For this exercise we computed the lattice parameter b, Poisson's ratio and transverse speed of sound of 18 crystals of space group Pm that contain germanium with MACE-MPA-0, using MACE 0.3.16, and collected the results in the following table.

```
crystal	b (Å)	Poisson's ratio	transverse speed of sound (km/s)
Co2Ni2Si3Ge	3.23	0.30	3.487
Ni2Ru2Si3Ge	3.08	0.27	3.429
CoNi3Si3Ge	3.27	0.30	3.328
Co2NiPdSi3Ge	3.29	0.31	3.178
Pt2Ru2Si3Ge	3.32	0.33	2.541
Ni4Pt4Si5Ge3	3.51	0.32	2.506
NiPtSiGe	3.47	0.33	2.431
Pd2PtIrSi2Ge2	3.60	0.33	2.330
Ni3PtGe4	3.61	0.33	2.270
Pt3IrSi2Ge2	3.65	0.34	2.229
NiPt7Si5Ge3	3.61	0.35	2.215
CoNi2AgGe4	3.53	0.33	2.211
Hf2GeN4	3.41	0.32	2.200
PdPt3Si2Ge2	3.60	0.35	2.109
TiNi2PdGe4	3.67	0.37	2.064
Si4Ge3SnPb3C5	3.47	0.33	2.038
Ni2Pd4Ge2Sn	3.70	0.37	1.997
Si4Ge3Pb4C5	3.50	0.33	1.855
```

The transverse speed of sound ranges from 1.855 km/s for Si4Ge3Pb4C5 up to 3.487 km/s for Co2Ni2Si3Ge. As a rule, though not without exceptions, the crystals whose Poisson's ratio is higher are those whose transverse speed of sound is lower. You can see an exception in NiPt7Si5Ge3 and Si4Ge3Pb4C5: NiPt7Si5Ge3 has the higher Poisson's ratio of the two, 0.35 compared with 0.33, and still its transverse speed of sound (2.215 km/s) is higher than that of Si4Ge3Pb4C5 (1.855 km/s). Averaged over the 4 crystals that contain cobalt, the transverse speed of sound comes to 3.051 km/s, compared with 2.301 km/s for the rest of the table.